Calculated refractive index, Debye temperature, minimum direct gap and shear modulus of crystals of three elements

We calculate the refractive index, Debye temperature, minimum direct gap and shear modulus of 6 crystals of three elements. We use PBE and run the calculations in VASP. The table below shows the results.

```
crystal          structure  long-wavelength refractive index  elastic Debye temperature (K)  minimum direct gap (eV)  shear modulus (GPa)
Al7As5P2               R3m                             3.017                         417.82                      2.0                   42
SnSiO3    cubic perovskite                             2.617                         654.43                      2.2                  117
TiSnO4               I-4m2                             2.320                         436.29                      2.6                   46
Al3BN4               P-43m                             2.203                        1043.28                      3.4                  146
SrZrO3    cubic perovskite                             2.141                         564.14                      3.6                   90
AlInO3                 R32                             2.041                         573.48                      2.6                   84
```

Al7As5P2 shows the smallest minimum direct gap, 2.0 eV. SrZrO3 shows the largest, 3.6 eV. As a rule, a higher refractive index comes with a smaller minimum direct gap. The rule is a tendency, not a law. AlInO3 has a refractive index of 2.041 and a minimum direct gap of 2.6 eV. Al3BN4 has a higher refractive index, 2.203. Its minimum direct gap, 3.4 eV, is nonetheless larger. This pair goes against the trend.